The table below lists the formation energy and mean nearest-neighbour distance of 9 crystals that contain iron, as calculated with PBEsol in GPAW 26.7.0. Note the difference in kind: the mean atomic mass comes from the formula, not from the calculations.

| crystal | structure | formation energy (eV/atom) | mean atomic mass (u) | mean nearest-neighbour distance (Å) |
|---|---|---|---|---|
| FeSO4F | C2/c | -1.4857 | 24 | 1.6186 |
| VFeO4 | Cmcm | -1.8056 | 28 | 1.7521 |
| FeNiSi2 | Pmn2_1 | -0.5663 | 43 | 2.2684 |
| Al2Fe6Si3Sn | P3m1 | -0.3022 | 49 | 2.3914 |
| BaFe2S3 | Cmcm | -1.0735 | 58 | 2.3181 |
| FeCoAs2 | Pmn2_1 | -0.3461 | 66 | 2.2929 |
| HfFe2 | cubic Laves | -0.3764 | 97 | 2.5822 |
| VFeBi | half-Heusler | 0.1287 | 105 | 2.5397 |
| Fe2NiW2 | Cmmm | 0.0750 | 108 | 2.5345 |

Crystals with a higher formation energy mostly have a higher mean atomic mass as well. The tendency has exceptions. One is Al2Fe6Si3Sn, which has a higher formation energy than HfFe2 (-0.3022 eV/atom against -0.3764 eV/atom) but a mean atomic mass of 49 u, lower than the 97 u of HfFe2. Looking down the column for formation energy, we find the highest value for VFeBi (0.1287 eV/atom) and the lowest for VFeO4 (-1.8056 eV/atom).